A table of net spin moments per atom for crystals of space group C2/m that contain fluorine

The table gives calculated net spin moments per atom for 9 crystals of space group C2/m that contain fluorine. The calculations were done in VASP at the r2SCAN level. For the crystal structures we relied on a previous relaxation done with PBE+U. Only the mean atomic mass is not a calculated result here. It follows from the formula alone.

\begin{tabular}{lrr}
\hline
crystal & mean atomic mass (u) & net moment per atom (μB) \\
\hline
Sr2Cr4O9F2 & 33.25 & 0.47 \\
V2MnAg2F14 & 33.61 & 0.37 \\
LiZr2FeF11 & 30.28 & 0.27 \\
KHf2NiF11 & 44.25 & 0.13 \\
Li4V3Ag2F18 & 27.34 & 0.11 \\
KVOF3 & 27.17 & 0.00 \\
FeAg2O2F & 53.76 & 0.00 \\
Sr2CoNi2F10 & 36.10 & 0.00 \\
Cs2VCu3F12 & 40.85 & 0.00 \\
\hline
\end{tabular}

For these crystals, the mean atomic mass does not follow the net spin moment per atom in any obvious way.